The following table holds outward shift of the neighbours, maximum gap near the Fermi level and defect formation energy of 10 point defects in crystals that contain gallium, as computed with r2SCAN in VASP.

| crystal | crystal structure | defect | mean outward shift of neighbours (Å) | max. gap near the Fermi level (eV) | defect formation energy (eV) |
|---|---|---|---|---|---|
| Al3Ga2InN6 | Cm | Al vacancy (site 1 of 3), cell of 35 atoms | 0.222 | 1.29 | 9.45 |
| ScGa2InO6 | R3 | Ga vacancy (site 2 of 2), cell of 39 atoms | 0.207 | 2.81 | 9.50 |
| Al2GaInO6 | R3 | In-on-Al antisite (site 2 of 2), cell of 40 atoms | 0.167 | 3.81 | 4.52 |
| AlGaO3 | R32 | Ga vacancy, cell of 39 atoms | 0.146 | 3.94 | 9.34 |
| GaB2As3 | Imm2 | As-on-Ga antisite, cell of 30 atoms | 0.136 | 0.27 | 2.49 |
| LiGaSiO4 | C2/m | Li vacancy, cell of 27 atoms | 0.055 | 4.22 | 5.64 |
| AlGaAg2S4 | I-4 | Al-on-Ga antisite, cell of 32 atoms | -0.027 | 2.12 | -1.15 |
| Al2Ga4As3P3 | P3m1 | P-on-As antisite (site 3 of 3), cell of 36 atoms | -0.064 | 1.32 | -0.15 |
| AlGa2InAs4 | Pm | Al vacancy, cell of 31 atoms | -0.192 | 0.48 | 3.96 |
| GaInAs2 | R3m | As vacancy (next to 1 Ga and 3 In), cell of 27 atoms | -0.238 | 0.78 | 2.49 |

The outward shift of the neighbours spans from -0.238 Å for the As vacancy in GaInAs2 to 0.222 Å for the Al vacancy in Al3Ga2InN6. The table shows the defect formation energy mostly following the outward shift of the neighbours: larger outward shift of the neighbours, higher defect formation energy.

Compare the Al-on-Ga antisite in AlGaAg2S4 with the As vacancy in GaInAs2: the outward shift of the neighbours of the Al-on-Ga antisite in AlGaAg2S4 is larger (-0.027 Å against -0.238 Å), and still its defect formation energy is lower, at -1.15 eV against 2.49 eV. Among these crystals, 4 contain arsenic. Their outward shift of the neighbours averages -0.089 Å, while the rest average 0.128 Å.